**Crystals of two elements: densities of states near the Fermi level**

This table covers 10 crystals of two elements. It gives their densities of states near the Fermi level, calculated with r2SCAN. The program was VASP 6.6.1. The atomic positions and cells were relaxed with PBEsol before this step. The mass column needs no calculation. The formula fixes it.

| crystal | structure | mean atomic mass (u) | DOS within 0.2 eV of the Fermi level (states/eV per atom) |
|---|---|---|---|
| W2Mo | I4/mmm | 154.54 | 0.46 |
| Co5Pd3 | Pm | 76.74 | 0.70 |
| CuO | P4_2/mnm | 39.77 | 0.98 |
| InAu3 | P-3m1 | 176.43 | 0.32 |
| AlCu3 | Fm-3m | 54.41 | 0.25 |
| Au2Pt | P6_3/mmc | 196.34 | 0.46 |
| Fe4Ni | Fmmm | 56.41 | 0.71 |
| IrSi | zinc blende | 110.15 | 0.35 |
| IrMo3 | Pmm2 | 120.02 | 0.97 |
| Cu5Sn | P-6m2 | 72.74 | 0.31 |

In this table the density of states near the Fermi level and the mean atomic mass show no clear relation. Of all entries, CuO has the highest density of states near the Fermi level: 0.98 states/eV per atom. At the other end is AlCu3, with 0.25 states/eV per atom. The density of states near the Fermi level is almost equal for CuO (0.98 states/eV per atom) and IrMo3 (0.97 states/eV per atom). The mean atomic mass is not: 39.77 u against 120.02 u.